### Calculated work function, density of states near the Fermi level and maximum atomic spin moment for films that contain palladium

Below are 10 films that contain palladium with their work function, density of states near the Fermi level and maximum atomic spin moment. Each value was calculated in the unnamed plane-wave code with r2SCAN. The crystal structures were relaxed with PBEsol before these calculations.

| crystal | crystal structure | film | work function (eV) | DOS within 0.2 eV of the Fermi level (states/eV per atom) | max. spin moment of an atom (μB) |
|---|---|---|---|---|---|
| Mn2Ni3Pd(100) | – | 8 Å, Mn at the surface | 3.6 | 0.7 | 3.91 |
| Co2Ni3Pd(100) | – | 8 Å, Co at the surface | 4.4 | 1.0 | 2.12 |
| CoNiPd(11-20) | P3m1 | 7.8 Å | 4.4 | 0.8 | 2.17 |
| Mn5Ni2Pd3Ge5(10-10) | – | 10 Å, Ni at the surface | 4.5 | 0.4 | 3.95 |
| Mn2NiPd(110) | – | 8 Å, Mn at the surface | 4.5 | 0.5 | 4.00 |
| Fe3CoNiPd(010) | Amm2 | 3.6 Å | 4.5 | 0.7 | 3.17 |
| Mn5Pd3Pt2Ge5(10-10) | – | 10 Å, Pt at the surface | 4.7 | 0.3 | 3.98 |
| NiPd(10-10) | R-3m | 6.1 Å | 4.8 | 0.8 | 1.06 |
| Ni6PdPt(110) | – | 8 Å, Pt at the surface | 5.0 | 1.0 | 0.94 |
| NiAuPd2(110) | – | 8 Å, Au at the surface | 5.2 | 0.9 | 1.05 |

Crystals with a higher density of states near the Fermi level mostly have a smaller maximum atomic spin moment. There are exceptions. One exception is Co2Ni3Pd(100). It has a higher density of states near the Fermi level than NiAuPd2(110) (1.0 states/eV per atom against 0.9 states/eV per atom), but its maximum atomic spin moment is larger (2.12 μB against 1.05 μB).